# Calculated mean nearest-neighbour distance and lattice parameter c of crystals with the rutile structure

This table holds the mean nearest-neighbour distance and lattice parameter c for 7 crystals with the rutile structure. None of it is measured: the numbers were computed with PBEsol+D3(BJ), using SIESTA.

| crystal | mean nearest-neighbour distance (Å) | c (Å) |
|---|---|---|
| Na2S | 2.64 | 4.3814 |
| Li2S | 2.30 | 3.8693 |
| CdF2 | 2.21 | 3.5387 |
| SnO2 | 2.08 | 3.2537 |
| GeO2 | 1.90 | 2.9169 |
| Li2O | 1.86 | 3.0388 |
| SiO2 | 1.77 | 2.6871 |

The mean nearest-neighbour distance and the lattice parameter c mostly rise together here, with a few crystals out of step. Take GeO2 (mean nearest-neighbour distance 1.90 Å, lattice parameter c 2.9169 Å) and Li2O (mean nearest-neighbour distance 1.86 Å, lattice parameter c 3.0388 Å). The first has the larger mean nearest-neighbour distance, but its lattice parameter c is smaller, which goes against the trend.

Look at SiO2 1.77 Å, GeO2 1.90 Å, SnO2 2.08 Å. One element is swapped for the next one down its group each time, and the mean nearest-neighbour distance increases at every step. The mean nearest-neighbour distance ranges from 1.77 Å for SiO2 up to 2.64 Å for Na2S.